## Bulk modulus, volume per atom and shear modulus of crystals of two elements from calculation

Listed below are 7 crystals of two elements, each with its bulk modulus, volume per atom and shear modulus as calculated with HSE06+D3(BJ) in the unnamed plane-wave code.

| crystal | bulk modulus (GPa) | volume per atom (Å³) | shear modulus (GPa) |
|---|---|---|---|
| Nb2O5 (C2/m) | 170.95 | 13.67 | 57.5 |
| NiO2 (P6_3mc) | 84.34 | 9.67 | 54.4 |
| V2O5 (P-1) | 67.80 | 12.79 | 29.9 |
| NiS2 (P6_3mc) | 65.71 | 15.31 | 36.0 |
| GaS (R3m) | 41.33 | 20.81 | 26.4 |
| GaSe (R3m) | 37.44 | 23.56 | 23.9 |
| Ga2S5 (C2/m) | 27.29 | 20.29 | 19.1 |

As a rule, the volume per atom tends to be smaller where the bulk modulus is higher. For Nb2O5, the bulk modulus of 170.95 GPa exceeds the 84.34 GPa of NiO2, yet its volume per atom is larger, 13.67 Å³ against 9.67 Å³, contrary to the trend. Between NiO2 and GaSe lies the full spread in volume per atom, from 9.67 Å³ to 23.56 Å³.